## Calculated density, mean nearest-neighbour distance, Young's modulus and formation energy of crystals of space group Cm that contain germanium

This table holds 9 crystals of space group Cm that contain germanium. Each row gives the density, mean nearest-neighbour distance, Young's modulus and formation energy, calculated with SevenNet-l3i5 in SevenNet.

| crystal | density (g/cm³) | mean nearest-neighbour distance (Å) | Young's modulus (GPa) | formation energy (eV/atom) |
|---|---|---|---|---|
| In2SiGeO7 | 5.173 | 1.774 | 134.39 | -1.94 |
| ZrHfGe2O8 | 5.747 | 1.884 | 140.62 | -2.46 |
| Hf2SiGe3N8 | 7.582 | 1.962 | 187.69 | -0.57 |
| Ge9Sn2C | 5.362 | 2.346 | 57.01 | 0.20 |
| GePb2C | 7.987 | 2.481 | 37.72 | 0.94 |
| Si5Ge3Sn4 | 4.213 | 2.500 | 56.40 | 0.19 |
| Ge13Sn | 5.147 | 2.503 | 63.38 | 0.01 |
| CuAgGeTe3 | 5.804 | 2.626 | 33.59 | -0.10 |
| ScZr3Hf4Si4Ge4 | 8.202 | 2.646 | 145.77 | -0.79 |

Crystals with a higher Young's modulus mostly have a lower formation energy. An exception is Ge9Sn2C against CuAgGeTe3: Ge9Sn2C has the higher Young's modulus of the two (57.01 GPa against 33.59 GPa), yet its formation energy of 0.20 eV/atom is higher than that of CuAgGeTe3 (-0.10 eV/atom). The Young's modulus of Hf2SiGe3N8 is 187.69 GPa. This is the highest value here. The lowest value belongs to CuAgGeTe3, at 33.59 GPa.